## Table of elastic constant C12 and maximum zone-centre phonon frequency without LO shift for crystals that contain fluorine

The table lists the calculated elastic constant C12 and maximum zone-centre phonon frequency without LO shift of 9 crystals that contain fluorine, obtained with SevenNet-l3i5 in SevenNet 0.13.0.

```
crystal  structure  C12 (GPa)  max. phonon at Γ, no LO shift (cm⁻¹)
YHF2        P4/mmm         20                               1589.10
LiScF4        R-3m         51                                491.96
ScAuF4        R-3m         65                                476.86
Li4CuF5     I4/mmm         49                                476.16
Tl3RuF6      Fm-3m          8                                466.58
K2CaF4      I4/mmm         11                                413.58
CaPbF4        R-3m         50                                308.84
BaPbF4        R-3m         48                                286.59
In2PF       P4/nmm         42                                238.17
```

For these crystals, maximum zone-centre phonon frequency without LO shift and elastic constant C12 are not clearly related. YHF2 has the highest maximum zone-centre phonon frequency without LO shift in the table (1589.10 cm⁻¹), and In2PF has the lowest maximum zone-centre phonon frequency without LO shift (238.17 cm⁻¹).